**Comparing crystals of space group P-4m2 by density and effective hole mass**

Here the calculated density and effective hole mass are shown for 11 crystals of space group P-4m2. The values come from r2SCAN calculations carried out in the unnamed plane-wave code. The mean atomic mass is taken from the formula of each crystal and does not come from the calculations.

```
crystal,density (g/cm³),mean atomic mass (u),hole mass (mₑ)
ZrTiCo2As2,7.32,67.80,1.071
Zn3CdO4,6.05,46.57,0.388
YNbO4,5.94,40.97,1.411
Al3AuAs2Se2,5.15,73.21,0.355
HfTiS4,5.06,59.10,0.343
In3AsP2,5.00,80.22,0.128
CaZnO2,4.41,34.36,3.397
Al3AgAs2Se2,4.33,62.08,0.416
Al3CuAs2Se2,4.22,56.53,0.499
Sc3AgAs2Se2,4.10,68.82,1.023
TiSiC2,3.54,24.99,1.237
```

The two ends of the effective hole mass column are CaZnO2, whose value of 3.397 mₑ is the largest, and In3AsP2, whose value of 0.128 mₑ is the smallest. As a general tendency, the effective hole mass and the mean atomic mass move in opposite directions: crystals whose effective hole mass is larger usually have a lower mean atomic mass. Zn3CdO4 and ZrTiCo2As2 are one counterexample. The effective hole mass of ZrTiCo2As2 (1.071 mₑ) is larger than that of Zn3CdO4 (0.388 mₑ), but the mean atomic mass of ZrTiCo2As2 (67.80 u) is higher than that of Zn3CdO4 (46.57 u). In the series Al3CuAs2Se2 0.499 mₑ, Al3AgAs2Se2 0.416 mₑ, Al3AuAs2Se2 0.355 mₑ, only one element changes, moving down a group of the periodic table, and the effective hole mass falls at each step.